Surface energy, mean nearest-neighbour distance, ionisation energy and minimum direct gap of films with (10-10) faces

None of the values below were measured. The surface energy, mean nearest-neighbour distance, ionisation energy and minimum direct gap of these 7 films with (10-10) faces were calculated with PBE in VASP.

```json
[
  {"crystal": "HfSiC2(10-10)", "crystal structure": "P6_3mc", "film": "5.8 Å", "surface energy (J/m²)": 1.49, "mean nearest-neighbour distance (Å)": 1.95, "ionisation energy (eV)": 4.720, "minimum direct gap (eV)": 1.08},
  {"crystal": "Sc2GaN3(10-10)", "crystal structure": "P-3m1", "film": "5.5 Å", "surface energy (J/m²)": 1.80, "mean nearest-neighbour distance (Å)": 1.97, "ionisation energy (eV)": 5.318, "minimum direct gap (eV)": 2.16},
  {"crystal": "LuF3(10-10)", "crystal structure": "P-3m1", "film": "6.7 Å", "surface energy (J/m²)": 0.27, "mean nearest-neighbour distance (Å)": 2.15, "ionisation energy (eV)": 8.914, "minimum direct gap (eV)": 7.12},
  {"crystal": "ZnS(10-10)", "crystal structure": "wurtzite", "film": "13.3 Å", "surface energy (J/m²)": 0.38, "mean nearest-neighbour distance (Å)": 2.31, "ionisation energy (eV)": 6.007, "minimum direct gap (eV)": 2.18},
  {"crystal": "AlInS3(10-10)", "crystal structure": "R-3", "film": "3.7 Å", "surface energy (J/m²)": 0.11, "mean nearest-neighbour distance (Å)": 2.35, "ionisation energy (eV)": 6.350, "minimum direct gap (eV)": 1.95},
  {"crystal": "PbSnS2(10-10)", "crystal structure": "R-3m", "film": "7.3 Å", "surface energy (J/m²)": 0.23, "mean nearest-neighbour distance (Å)": 2.69, "ionisation energy (eV)": 5.009, "minimum direct gap (eV)": 0.92},
  {"crystal": "MgTe(10-10)", "crystal structure": "wurtzite", "film": "4.0 Å", "surface energy (J/m²)": 0.25, "mean nearest-neighbour distance (Å)": 2.74, "ionisation energy (eV)": 5.811, "minimum direct gap (eV)": 2.84}
]
```

As a rule, ionisation energy and minimum direct gap rise together in this table. AlInS3(10-10) and MgTe(10-10) go against this tendency. AlInS3(10-10) has the higher ionisation energy (6.350 eV against 5.811 eV), yet its minimum direct gap is smaller than that of MgTe(10-10): 1.95 eV compared with 2.84 eV. LuF3(10-10) tops the list for minimum direct gap with 7.12 eV, while PbSnS2(10-10) comes last with 0.92 eV.